Listed are 9 crystals that contain fluorine together with their bulk moduli. The numbers come from calculations with PBE0, run in the unnamed code. Keep in mind that the mean atomic mass is simply worked out from the formula and is not an output of the calculations.

```
crystal         structure  bulk modulus (GPa)  mean atomic mass (u)
SrF2             fluorite                  70                  41.9
TlCdF3   cubic perovskite                  62                  74.8
RbMnF3   cubic perovskite                  66                  39.5
KMgF3    cubic perovskite                  73                  24.1
CsPbF3   cubic perovskite                  42                  79.4
RbZnF3   cubic perovskite                  76                  41.6
KCdF3    cubic perovskite                  61                  41.7
HgF2             fluorite                 101                  79.5
BaLiF3   cubic perovskite                  74                  40.3
```

Of all entries, HgF2 has the highest bulk modulus (101 GPa) and CsPbF3 has the lowest bulk modulus (42 GPa). Knowing the mean atomic mass of a crystal here tells you little about its bulk modulus, because the two do not track each other in any clear way. With a mean atomic mass of 79.4 u, CsPbF3 is close to HgF2 at 79.5 u. Their bulk moduli are not close, though, at 42 GPa and 101 GPa.